### On the Young's modulus and volume per atom of crystals of space group Cmme

Here we turn to 14 crystals of space group Cmme. Their Young's modulus and volume per atom, as listed in the table, come from calculations with PET-MAD-S 1.6 performed in UPET.

| crystal | Young's modulus (GPa) | volume per atom (Å³) |
|---|---|---|
| Cd3SbAs | 33.82 | 27.93 |
| TiAl4Cu | 65.00 | 15.97 |
| VMoGe4 | 306.39 | 14.67 |
| Cd3BiAs | 27.13 | 28.71 |
| TaWMo4 | 247.92 | 16.13 |
| ScInGeTe4 | 56.06 | 30.33 |
| WSiGe | 363.49 | 14.20 |
| Al4CuW | 60.02 | 16.11 |
| SnBi2Se4 | 62.72 | 29.28 |
| ZrAl4Cu | 52.25 | 17.23 |
| NbMo | 154.54 | 16.89 |
| Zr2HfTiN4 | 336.57 | 11.43 |
| Zn3AsP | 89.58 | 18.97 |
| Cu3AsP | 76.63 | 16.19 |

Where the volume per atom is larger, the Young's modulus is usually lower. A comparison of Zn3AsP with Al4CuW runs the other way. With 18.97 Å³ against 16.11 Å³, the volume per atom of Zn3AsP is larger, while its Young's modulus, 89.58 GPa against 60.02 GPa, is higher. Within this set, WSiGe shows the highest Young's modulus and Cd3BiAs the lowest.